Calculated volume per atom and band gap for crystals that contain sodium

In the following table, 9 crystals that contain sodium are compared by their volume per atom and band gap. These values come from calculations with PBEsol in VASP. The column with the mean atomic mass follows from the formula alone and is not a calculated result.

```
crystal               volume per atom (Å³)  mean atomic mass (u)  band gap (eV)
RbNaF2 (R-3m)                        16.88                  36.6           5.70
Na2AlH4ClO4 (P4/nmm)                 11.74                  14.7           4.47
NaLa3Au2O6 (C2/m)                    19.14                  77.5           2.71
Na2ZrMoO6 (R3)                       12.10                  32.9           2.02
Na2Zn2O3 (P4_32_12)                  12.79                  32.1           1.26
Na4PdPtC4 (P-3m1)                    18.02                  44.2           0.46
NaV2O5 (Cmcm)                        14.08                  25.6           0.17
Na2Nb3S6 (R32)                       18.98                  47.0           0.00
Na2PdH2 (I4/mmm)                     13.96                  30.9           0.00
```

The volume per atom ranges from 11.74 Å³ for Na2AlH4ClO4 up to 19.14 Å³ for NaLa3Au2O6. On the whole, the mean atomic mass tends to be higher where the volume per atom is larger. An exception is NaV2O5: its volume per atom is larger than that of Na2ZrMoO6 (14.08 Å³ against 12.10 Å³), yet its mean atomic mass is lower (25.6 u against 32.9 u). The mean volume per atom is 13.97 Å³ for the 5 crystals that contain oxygen and 16.96 Å³ for the others.